### Calculated values of band gap and mean nearest-neighbour distance for crystals that contain lithium

The following table collects the calculated band gap and mean nearest-neighbour distance of 11 crystals that contain lithium. The calculations were carried out in VASP 6.6.1 at the PBE level. Mean atomic masses are included for reference. They are fixed by the formula and are not calculated quantities.

| crystal | structure | mean atomic mass (u) | band gap (eV) | mean nearest-neighbour distance (Å) |
|---|---|---|---|---|
| Na3Li | Fm-3m | 18.98 | 0.000 | 3.4734 |
| LiSn2As2 | R-3m | 78.84 | 0.000 | 2.7500 |
| Li3SbTe4 | Pmm2 | 81.62 | 0.000 | 2.7115 |
| LiCdP | half-Heusler | 50.11 | 0.594 | 2.6552 |
| Li4InGe | P-6m2 | 35.87 | 0.000 | 2.6477 |
| LiYZn6P5 | I4mm | 49.46 | 0.000 | 2.5330 |
| NaLiS2 | P-6m2 | 23.51 | 1.172 | 2.4683 |
| LiAgSi2B2 | P-3m1 | 32.10 | 0.000 | 2.2504 |
| NaLiH2 | P4/mmm | 7.99 | 3.709 | 2.2409 |
| Li6NCl3 | I4/m | 16.20 | 2.477 | 2.0856 |
| Li4AlGa3O8 | C2 | 24.49 | 3.452 | 1.8580 |

The mean nearest-neighbour distance ranges from 1.8580 Å for Li4AlGa3O8 to 3.4734 Å for Na3Li. A larger mean nearest-neighbour distance goes, as a rule, with a smaller band gap. The tendency does not hold for LiCdP and LiAgSi2B2. With a mean nearest-neighbour distance of 2.6552 Å, LiCdP exceeds LiAgSi2B2 (2.2504 Å), but the band gap of LiCdP, 0.594 eV, is larger than that of LiAgSi2B2, 0.000 eV.